**Computed values of elastic constant C44 and bulk modulus for crystals that contain indium**

This table records the elastic constant C44 and bulk modulus calculated for 15 crystals that contain indium. UPET was used with PET-MAD-S 1.6+D3(BJ) throughout.

```
crystal	C44 (GPa)	bulk modulus (GPa)
InAsS4 (I-4)	20.7	23.5
In8Te2Se3S3 (P3m1)	9.2	28.6
AgInTe2 (I-42d)	15.2	42.8
Ga3InSb4 (P3m1)	22.0	48.4
In7Sb4P3 (R3m)	20.3	51.7
InAs (wurtzite)	21.8	58.2
In4SbAsP2 (P-4m2)	34.9	58.2
In3As2P (P3m1)	22.0	60.7
GaInAg2S4 (I-4)	18.4	61.7
InP (R-3m)	24.8	62.6
Ga6InAs7 (R3m)	33.5	63.4
GaIn2As2P (P-4m2)	43.0	63.4
Al2InAs3 (I-4m2)	45.8	65.7
InN (wurtzite)	48.2	142.8
AlGaInN3 (P3m1)	70.3	180.4
```

The highest elastic constant C44 in the table, 70.3 GPa, was found for AlGaInN3. The lowest, 9.2 GPa, was found for In8Te2Se3S3. Crystals with a higher bulk modulus mostly had a higher elastic constant C44 as well. GaInAg2S4 and Ga3InSb4 went against this. With a bulk modulus of 61.7 GPa, GaInAg2S4 exceeded Ga3InSb4, at 48.4 GPa, yet the elastic constant C44 of GaInAg2S4 was 18.4 GPa and thus lower than the 22.0 GPa of Ga3InSb4. The 3 crystals that contain sulfur had a mean elastic constant C44 of 16.1 GPa, the others one of 33.5 GPa.